Calculated band gaps of crystals that contain nitrogen

Calculations with GPAW 26.7.0 at the HSE06@PBE level furnish the band gaps of the 9 crystals that contain nitrogen collected in the following table. The crystal structures had previously been relaxed with PBE. The mean atomic mass is not a result of the calculations but follows directly from the chemical formula.

```
crystal            mean atomic mass (u)  band gap (eV)
GaAl3N4 (P6_3mc)                  25.84          4.702
Ca6SbAsN2 (Fm-3m)                 46.52          1.565
Sr6BiPN2 (Fm-3m)                  79.37          1.381
Li4IN (R-3m)                      28.11          2.753
B6Sb5N (P31m)                     57.31          0.906
Y2Al2GaInN6 (P1)                  41.70          3.429
BiNO4 (I4_1/amd)                  47.83          4.173
GeSn2N4 (P2_1/m)                  52.30          1.563
BaSrH3NO6 (P-6)                   28.16          4.838
```

No crystal in the table exceeds BaSrH3NO6 in band gap (4.838 eV), and none falls below B6Sb5N (0.906 eV). In most cases, the crystal with the higher mean atomic mass of a given pair is the one with the smaller band gap. Compare BiNO4 with Li4IN: the mean atomic mass is higher for BiNO4 (47.83 u, against 28.11 u), whereas the band gap is larger (4.173 eV, against 2.753 eV). Consider Li4IN and BaSrH3NO6. Their mean atomic masses are nearly equal, 28.11 u against 28.16 u, whereas their band gaps, 2.753 eV against 4.838 eV, are not.